Overview of band gap and effective hole mass in crystals that contain oxygen

The table below lists the band gap and effective hole mass of 9 crystals that contain oxygen, all calculated with SCAN in VASP. Structures were not relaxed in these runs but taken from a prior relaxation with LDA.

```
crystal    structure  band gap (eV)  hole mass (mₑ)
SrSnO3        P4/mbm          2.634             1.0
SrHfO3        P4/mbm          4.258             1.2
Zr2GeSnO8       Immm          2.492             1.7
TiSiO4          Cmmm          1.557             1.7
Hf3SnO8         P3m1          4.487             1.7
Ta2O5           Cmmm          2.611             2.1
HfTiO4         I-4m2          2.687             2.5
VSbO5           Amm2          0.622             2.5
Hf2GeSnO8         Pm          3.400             2.7
```

Knowing the band gap of a crystal in this table tells one little about its effective hole mass. The effective hole mass is largest for Hf2GeSnO8 and smallest for SrSnO3, at 2.7 mₑ and 1.0 mₑ respectively. SrSnO3 and Ta2O5 have almost the same band gap (2.634 eV and 2.611 eV), but their effective hole mass differs clearly: 1.0 mₑ against 2.1 mₑ.